## Densities of states near the Fermi level of crystals of three elements

I calculated the densities of states near the Fermi level of 10 crystals of three elements with rev-vdW-DF2, using CP2K, and collected the results in the table below. Before these calculations, the crystal structures were relaxed with r2SCAN+rVV10. The mean atomic mass follows from the chemical formula alone, so it is not a computed result.

```
crystal   structure  mean atomic mass (u)  DOS within 0.2 eV of the Fermi level (states/eV per atom)
Si2SnC3        P3m1                  35.2                                                      0.239
HfSi2C3        P3m1                  45.1                                                      0.407
Ti2TaSe6       C2/m                  83.4                                                      0.452
TaSi2C3        P3m1                  45.5                                                      0.460
TiSi2C3        P3m1                  23.3                                                      0.506
TaPtSe4        P2/m                 115.3                                                      0.524
NbPtSe4        P2/m                 100.6                                                      0.563
SnTeSe       P6_3mc                 108.4                                                      0.582
MoSnTe4        P3m1                 120.8                                                      0.649
NbTeSe       P6_3mc                  99.8                                                      1.028
```

In this table NbTeSe reaches the highest density of states near the Fermi level, 1.028 states/eV per atom, while Si2SnC3 has the lowest density of states near the Fermi level, 0.239 states/eV per atom. I see a tendency for crystals with a higher density of states near the Fermi level to have a higher mean atomic mass too, with some exceptions.

NbTeSe has a higher density of states near the Fermi level than TaPtSe4 (1.028 states/eV per atom against 0.524 states/eV per atom), yet its mean atomic mass is lower (99.8 u against 115.3 u). Averaged over the 3 crystals that contain tellurium, the density of states near the Fermi level is 0.753 states/eV per atom. For the rest it is 0.450 states/eV per atom.